**Crystals of three elements compared by Poisson's ratio and elastic constant C12**

The table lists Poisson's ratio and elastic constant C12 for 11 crystals of three elements. All values were calculated with SevenNet-0 in SevenNet 0.13.0.

```json
[
  {"crystal": "LuAl3O6 (R3)", "Poisson's ratio": 0.2803, "C12 (GPa)": 157},
  {"crystal": "Zr6C5N (P-3m1)", "Poisson's ratio": 0.2540, "C12 (GPa)": 137},
  {"crystal": "Y3AlO6 (R3)", "Poisson's ratio": 0.3004, "C12 (GPa)": 134},
  {"crystal": "ZnIn2O4 (spinel)", "Poisson's ratio": 0.3416, "C12 (GPa)": 111},
  {"crystal": "Zr6Ga2Pt (P-62m)", "Poisson's ratio": 0.4616, "C12 (GPa)": 103},
  {"crystal": "BaZrO3 (cubic perovskite)", "Poisson's ratio": 0.2589, "C12 (GPa)": 86},
  {"crystal": "ThSbSe (P4/nmm)", "Poisson's ratio": 0.3609, "C12 (GPa)": 79},
  {"crystal": "MnNiAs (half-Heusler)", "Poisson's ratio": 0.3579, "C12 (GPa)": 73},
  {"crystal": "TaCdSe2 (P-6m2)", "Poisson's ratio": 0.3221, "C12 (GPa)": 48},
  {"crystal": "Sr3PbF8 (Pm-3m)", "Poisson's ratio": 0.3041, "C12 (GPa)": 41},
  {"crystal": "Ca3GeP (Pm-3m)", "Poisson's ratio": 0.2661, "C12 (GPa)": 14}
]
```

No clear link between Poisson's ratio and elastic constant C12 appears here. By Poisson's ratio, Y3AlO6 and Sr3PbF8 are almost equal (0.3004 and 0.3041). By elastic constant C12, they are not: 134 GPa against 41 GPa.